We have now completed LDA calculations in the unnamed code for 8 crystals of space group P-43m, and the table below gives the resulting lattice parameter a and elastic constant C11 for each of them.

| crystal | a (Å) | C11 (GPa) |
|---|---|---|
| Ge3Sn4C | 5.79 | 101.2 |
| Si4Ge3C | 5.19 | 170.3 |
| Ga4PN3 | 4.70 | 230.5 |
| In4SbN3 | 5.32 | 126.8 |
| Ta4GeC3 | 5.00 | 262.9 |
| Al4PN3 | 4.62 | 234.2 |
| In4Bi3Sb | 6.60 | 55.0 |
| In4PN3 | 5.16 | 154.7 |

On the whole, crystals with a higher elastic constant C11 tend to have a smaller lattice parameter a, although the trend is not without exceptions. This tendency does not hold everywhere. Si4Ge3C has a higher elastic constant C11 than In4PN3 (170.3 GPa against 154.7 GPa), yet its lattice parameter a of 5.19 Å is larger than the 5.16 Å of In4PN3. The values Al4PN3 4.62 Å, Ga4PN3 4.70 Å, In4PN3 5.16 Å show the lattice parameter a rising with every step down the group of the one element that changes.